# Elastic constant C11 and longitudinal speed of sound in crystals of space group R3m, computed values

For 14 crystals of space group R3m, elastic constant C11 and longitudinal speed of sound were computed using PET-OMat-S+D3(BJ) in UPET, and the results are collected below.

<table>
<tr><th>crystal</th><th>C11 (GPa)</th><th>longitudinal speed of sound (km/s)</th></tr>
<tr><td>LiAgCl2</td><td>29.84</td><td>3.12</td></tr>
<tr><td>MgHgTe2</td><td>57.96</td><td>3.00</td></tr>
<tr><td>HgCdTe2</td><td>59.69</td><td>2.86</td></tr>
<tr><td>HgZnTe2</td><td>66.74</td><td>3.06</td></tr>
<tr><td>Hg2TeSe</td><td>66.75</td><td>2.80</td></tr>
<tr><td>Zn2TeSe</td><td>90.41</td><td>3.89</td></tr>
<tr><td>In2AsP</td><td>101.82</td><td>4.31</td></tr>
<tr><td>InBSbP</td><td>130.07</td><td>4.89</td></tr>
<tr><td>Al3In2AsP4</td><td>130.14</td><td>5.77</td></tr>
<tr><td>GaAlAs2</td><td>130.82</td><td>5.24</td></tr>
<tr><td>ZnBe3Te2S2</td><td>132.82</td><td>5.36</td></tr>
<tr><td>Hf2AgIrSn2</td><td>198.13</td><td>4.08</td></tr>
<tr><td>ScInN2</td><td>216.28</td><td>6.12</td></tr>
<tr><td>Ga3In2N5</td><td>265.25</td><td>6.29</td></tr>
</table>

Crystals with a higher longitudinal speed of sound mostly have a higher elastic constant C11 as well, though not in every case. Compare LiAgCl2 with Hg2TeSe. The longitudinal speed of sound of LiAgCl2 is 3.12 km/s, that of Hg2TeSe 2.80 km/s, and yet the elastic constant C11 of LiAgCl2 (29.84 GPa) is lower than that of Hg2TeSe (66.75 GPa).